Below are 9 crystals that contain gallium. Their formation energy and effective electron mass were calculated using r2SCAN as implemented in the unnamed plane-wave code.

```
crystal              formation energy (eV/atom)  electron mass (mₑ)
LaLuGa2O6 (I-42m)                       -2.8847                0.84
LaGa2BiO6 (P-3m1)                       -2.1705                0.53
LuYGa2O6 (Imm2)                         -2.9250                0.43
YSc3Ga2N6 (P3m1)                        -1.4091                0.33
AlGa2SbP2 (Imm2)                        -0.4002                0.23
GaIn5P6 (P31m)                          -0.3881                0.09
AlGa3Cd4As4S4 (R3m)                     -0.6639                0.09
AlGa2In3As6 (P3m1)                      -0.4130                0.04
GaInAs2 (Amm2)                          -0.4058                0.03
```

The formation energy ranges from -2.9250 eV/atom for LuYGa2O6 to -0.3881 eV/atom for GaIn5P6. The effective electron mass generally runs against the formation energy: where one is higher, the other is usually smaller. Not every pair fits. AlGa2SbP2 has a formation energy of -0.4002 eV/atom and AlGa2In3As6 one of -0.4130 eV/atom, yet the effective electron mass of AlGa2SbP2 (0.23 mₑ) is larger than that of AlGa2In3As6 (0.04 mₑ). GaIn5P6 and GaInAs2 are a further exception: GaIn5P6 has the higher formation energy (-0.3881 eV/atom against -0.4058 eV/atom), yet its effective electron mass is larger (0.09 mₑ against 0.03 mₑ). Splitting the table, the 3 crystals that contain oxygen give a mean formation energy of -2.6601 eV/atom, the remainder -0.6134 eV/atom.